Listed below are the change in volume per atom, maximum atomic spin moment and distance to the site's neighbours of 8 point defects in crystals that contain selenium, each of them calculated at the rev-vdW-DF2 level with VASP 6.6.1.

| crystal | crystal structure | defect | change in volume (%) | max. spin moment of an atom (μB) | mean distance to neighbours (Å) |
|---|---|---|---|---|---|
| VSnSe2S2 | P-3m1 | Al-doped, cell of 24 atoms | -5.0 | 1.0 | 2.4328 |
| SnSe | Pnma | 12.5% Al | -2.2 | 0.1 | 2.4916 |
| Pt2Se3S | P3m1 | Fe-doped, cell of 24 atoms | -1.9 | 1.0 | 2.3687 |
| Sb2Te2Se | R3m | Ti-doped, cell of 35 atoms | -1.1 | 0.5 | 2.7471 |
| InSe | P6_3/mmc | Mn-doped, cell of 32 atoms | -1.1 | 3.9 | 2.5275 |
| BiSeI | Pnma | Te-doped, cell of 24 atoms | -0.8 | 0.3 | 3.1474 |
| Mo4Te6SeS | Pm | Fe-doped, cell of 24 atoms | -0.6 | 1.9 | 2.6455 |
| CrSe2 | P6_3/mmc | 25% I, +1% biaxial strain in the (0001) plane | 3.8 | 1.0 | 2.6838 |

The largest change in volume per atom in the table is found for CrSe2 with 25% I, namely 3.8 %, and the smallest for Al-doped VSnSe2S2, namely -5.0 %. On the whole, crystals with a larger distance to the site's neighbours also tend to have a larger change in volume per atom, although the tendency is not without exceptions. Ti-doped Sb2Te2Se runs against this tendency: its distance to the site's neighbours of 2.7471 Å is larger than that of Fe-doped Mo4Te6SeS (2.6455 Å), yet its change in volume per atom, -1.1 %, is smaller than the -0.6 % found for Fe-doped Mo4Te6SeS. The comparison of Te-doped BiSeI with CrSe2 with 25% I gives a further exception. Here the larger distance to the site's neighbours belongs to Te-doped BiSeI (3.1474 Å, against 2.6838 Å for CrSe2 with 25% I), while the change in volume per atom of Te-doped BiSeI, at -0.8 %, is smaller than the 3.8 % found for CrSe2 with 25% I.